Calculated surface energy, band gap, ionisation energy and electron affinity of films that contain tantalum

Using Quantum ESPRESSO 7.5 at the PBEsol level, the surface energy, band gap, ionisation energy and electron affinity were worked out for 9 films that contain tantalum, as the table shows.

| crystal | crystal structure | film | surface energy (J/m²) | band gap (eV) | ionisation energy (eV) | electron affinity (eV) |
|---|---|---|---|---|---|---|
| TaAgS3(001) | Pnma | 12.3 Å | 0.176 | 0.39 | 5.69 | 5.30 |
| Ta2O5(110) | Cmmm | 11.1 Å | 0.696 | 2.40 | 6.55 | 4.15 |
| TaNbO5(010) | Cm | 9.6 Å | 0.804 | 2.12 | 6.19 | 4.08 |
| BaTa2O6(100) | Pbam | 12.2 Å | 0.823 | 2.71 | 5.89 | 3.18 |
| TaAlO4(001) | C2/m | 6.2 Å | 0.881 | 4.34 | 6.88 | 2.54 |
| MgTaNbO6(100) | P-42_1m | 4.7 Å | 1.036 | 3.08 | 8.00 | 4.92 |
| MgTa2O6(100) | P4_2/mnm | 9.5 Å | 1.207 | 3.31 | 8.12 | 4.80 |
| ScTaO4(001) | P2/c | 10.2 Å | 1.438 | 3.33 | 6.75 | 3.42 |
| TaBO4(110) | I4_1/amd | 4.4 Å | 1.713 | 3.00 | 7.94 | 4.93 |

At one end of the range was TaAlO4(001), with a band gap of 4.34 eV. At the other was TaAgS3(001), with 0.39 eV. Crystals with a higher surface energy mostly had a larger band gap as well. The tendency did not hold for TaBO4(110) and TaAlO4(001). Although TaBO4(110) had the higher surface energy, 1.713 J/m² against 0.881 J/m², its band gap was smaller (3.00 eV against 4.34 eV).